Using UPET 0.3.1 with PET-OMat-S, the volume per atom and Poisson's ratio were calculated for 12 crystals of two elements. The table below shows what came out.

```
crystal  structure  volume per atom (Å³)  Poisson's ratio
Si3Ge         Cmcm                  21.1           0.2111
NaAs        P4/mmm                  20.5           0.2443
Co7Pt         Fmm2                  11.5           0.2632
Si3P4         P31c                  20.6           0.2665
La5Sn3    P6_3/mcm                  34.3           0.2731
CoGe2       I4/mcm                  14.2           0.2761
Mn2Ni       I4/mmm                  11.3           0.2810
Cr5Ni         Cmmm                  11.5           0.2817
Ru6W        I4/mmm                  14.2           0.2859
MnCo3         R-3m                  11.4           0.3235
Sr7Mg        P-6m2                  50.0           0.3262
PdSe2         Pa-3                  20.6           0.4233
```

In this table, the volume per atom and the Poisson's ratio do not seem to be related in any clear way. The Poisson's ratio spans a range from 0.2111 for Si3Ge up to 0.4233 for PdSe2. These are the lowest and highest values in the table. It is instructive to compare NaAs with PdSe2. Their volume per atom is almost the same (20.5 Å³ and 20.6 Å³), yet the Poisson's ratio is 0.2443 for NaAs and 0.4233 for PdSe2.